# Crystals that contain bismuth: volume per atom and band gap on the k-point mesh

For 11 crystals that contain bismuth, the following table gives the volume per atom and band gap on the k-point mesh as calculated with PBE+U in VASP. Zero stands for any gap under 0.1 eV. The mean atomic mass is not a result of the calculations. It follows directly from the formula. Not all of these crystals are known to be makeable. Calculations like these cannot show that, and some of the crystals exist only on paper.

| crystal | volume per atom (Å³) | mean atomic mass (u) | gap on the k-point mesh (eV) |
|---|---|---|---|
| Li2Co3BiO8 (R-3m) | 10.5 | 37.69 | 1.1 |
| LiMnBiF6 (P321) | 14.4 | 42.76 | 3.9 |
| MnCrBiO6 (P4_2nm) | 11.5 | 45.77 | 0.2 |
| TiNiBiO5 (P-1) | 14.0 | 49.44 | 0.1 |
| CrCoBi2O6 (P-1) | 12.5 | 62.49 | 0.9 |
| Fe3NiBi8O16 (C2) | 16.6 | 76.93 | 1.6 |
| Sr2EuAlBi3 (Cmce) | 36.8 | 140.16 | 0.3 |
| Eu3Cu3Bi4 (I-43d) | 26.8 | 148.24 | 0.0 |
| Gd5NiBi3 (P6_3/mcm) | 27.9 | 163.54 | 0.0 |
| Eu5Au2Bi (I4/mcm) | 33.6 | 170.34 | 0.0 |
| Eu2PbBi2 (Ibam) | 40.0 | 185.82 | 0.1 |

The mean atomic mass and the band gap on the k-point mesh mostly pull in opposite directions here: a higher mean atomic mass usually comes with a smaller band gap on the k-point mesh. Not all crystals follow this pattern. The mean atomic mass is higher for Fe3NiBi8O16 (76.93 u) than for MnCrBiO6 (45.77 u), whereas the band gap on the k-point mesh of Fe3NiBi8O16 (1.6 eV) is larger than that of MnCrBiO6 (0.2 eV). The mean band gap on the k-point mesh is 0.1 eV among the 4 crystals that contain europium, compared with 1.1 eV among the rest.